## Calculated band gap and effective hole mass for crystals that contain yttrium

The table below gives the band gap and effective hole mass of 11 crystals that contain yttrium, calculated with rSCAN in GPAW.

```
crystal          structure  band gap (eV)  hole mass (mₑ)
KYS2                  R-3m           2.72             0.6
YGaO3     cubic perovskite           3.24             0.8
YAl2GaN4              P3m1           2.66             0.8
YGaO3                 R-3c           4.65             1.2
YGaO3             P6_3/mmc           3.07             1.2
YAlP2                 P3m1           1.65             1.2
YAlAs2                P3m1           1.29             1.3
YGaN2                P-4m2           0.79             1.4
YAlN2                 P3m1           2.28             1.9
YInSi2O7                C2           4.40             2.5
LuYSi2O7                C2           5.37             2.6
```

The effective hole mass and the band gap do not appear to be related in any consistent way here.